The table lists 8 films with (001) faces that contain platinum. For each, it gives the surface energy, work function and density of states near the Fermi level. All values were calculated with PBE in VASP.

| crystal | crystal structure | film | surface energy (J/m²) | work function (eV) | DOS within 0.2 eV of the Fermi level (states/eV per atom) |
|---|---|---|---|---|---|
| PdPtTe2(001) | C2/m | 13.6 Å | 0.590 | 4.8 | 0.64 |
| Al2Cu2Pt(001) | C2/m | 13.4 Å | 1.421 | 3.8 | 0.30 |
| Pt4Ir(001) | I4/m | 7.9 Å | 1.979 | 5.6 | 1.58 |
| PtBi2(001) | Pa-3 | 10.3 Å | 0.453 | 4.1 | 0.45 |
| CePtSi2(001) | Cmcm | 6.4 Å | 1.280 | 4.0 | 1.88 |
| VPt2(001) | Immm | 8.4 Å | 2.184 | 5.2 | 1.30 |
| Pt2Mo(001) | Immm | 12.5 Å | 2.245 | 5.4 | 0.89 |
| Fe2NiPt3(001) | P2/m | 6.6 Å | 1.790 | 5.1 | 1.13 |

Among these crystals, Pt4Ir(001) has the largest work function. Al2Cu2Pt(001) has the smallest one. A larger work function mostly goes with a higher surface energy. The link is not strict. Not every pair fits. PdPtTe2(001) has the larger work function, 4.8 eV compared with 3.8 eV for Al2Cu2Pt(001). Its surface energy, 0.590 J/m², is lower than the 1.421 J/m² of Al2Cu2Pt(001).